So far, 10 point defects in crystals that contain carbon have been calculated with MEAM in LAMMPS 22 Jul 2025, and their outward shift of the neighbours and maximum shift of a host atom are listed in the table.

```
crystal,crystal structure,defect,mean outward shift of neighbours (Å),max. shift of a host atom (Å)
SiC,P6_3mc,"Si vacancy (site 1 of 2), cell of 31 atoms",-0.005,0.0
Si5C3,Pm,"C vacancy (site 2 of 3), cell of 31 atoms",-0.206,1.3
Si2C3,I-4m2,"C vacancy (site 4 of 4), cell of 49 atoms",-0.168,0.2
Si3C,P-4m2,"Si vacancy (next to 2 C), cell of 31 atoms",0.125,0.4
Nb4C3,R-3m,"Nb vacancy (3-fold site), cell of 27 atoms",-0.039,0.1
Si13C3,Pm,"Si vacancy (site 4 of 13), cell of 31 atoms",0.014,0.1
NbC,rock salt,"C vacancy, cell of 53 atoms",-0.021,0.0
Si4C,R3m,"Si vacancy (site 1 of 8), cell of 29 atoms",-0.281,0.8
Si7C,Amm2,"Si vacancy (site 2 of 5), cell of 31 atoms",-0.248,0.4
Si5C,C2/m,"Si vacancy (site 4 of 5), cell of 23 atoms",-0.441,1.5
```

Looking across the table, maximum shift of a host atom tends to fall as outward shift of the neighbours rises, although the trend is not strict. Against this trend, the Si vacancy in Si3C has a larger outward shift of the neighbours than the Nb vacancy in Nb4C3 (0.125 Å and −0.039 Å), but its maximum shift of a host atom of 0.4 Å is larger than the 0.1 Å of the Nb vacancy in Nb4C3. One more exception appears for the Si vacancy in Si13C3 and the C vacancy in NbC. Even though the Si vacancy in Si13C3 has the larger outward shift of the neighbours, 0.014 Å versus −0.021 Å for the C vacancy in NbC, the maximum shift of a host atom of the Si vacancy in Si13C3 is larger, with 0.1 Å versus 0.0 Å. Ranked by outward shift of the neighbours, the Si vacancy in Si3C stands at the top with 0.125 Å and the Si vacancy in Si5C at the bottom with −0.441 Å.